# Results for crystals of space group P31m that contain silicon: elastic constant C33 and lattice parameter a

This section reports calculated values of the elastic constant C33 and lattice parameter a for 9 crystals of space group P31m that contain silicon. All calculations were carried out in MACE 0.3.16 at the MACE-MPA-0 level.

\begin{tabular}{lrr}
\hline
crystal & C33 (GPa) & a (Å) \\
\hline
Ta5SiC6 & 419.30 & 6.2556 \\
Mg3Si2GeN6 & 301.41 & 5.4869 \\
Ti5SiC6 & 300.28 & 6.0980 \\
V5Mn5Si6 & 298.68 & 6.9595 \\
Zr2HfSi3C6 & 236.29 & 5.9926 \\
Zr5Mn5Si6 & 159.08 & 7.4164 \\
Mg3Si2GeP6 & 130.59 & 6.7940 \\
Mg3Si2GeAs6 & 99.66 & 7.2210 \\
Mg3Si2GeSb6 & 55.49 & 7.8441 \\
\hline
\end{tabular}

Among the entries, Mg3Si2GeSb6 has the largest lattice parameter a, at 7.8441 Å, and Mg3Si2GeN6 has the smallest lattice parameter a, at 5.4869 Å. Ordering the crystals by elastic constant C33 shows that the lattice parameter a mostly runs the other way. Those with a higher elastic constant C33 usually have a smaller lattice parameter a. The trend does not hold for all pairs. The elastic constant C33 of Ta5SiC6 is higher than that of Zr2HfSi3C6 (419.30 GPa against 236.29 GPa), but its lattice parameter a is larger (6.2556 Å against 5.9926 Å).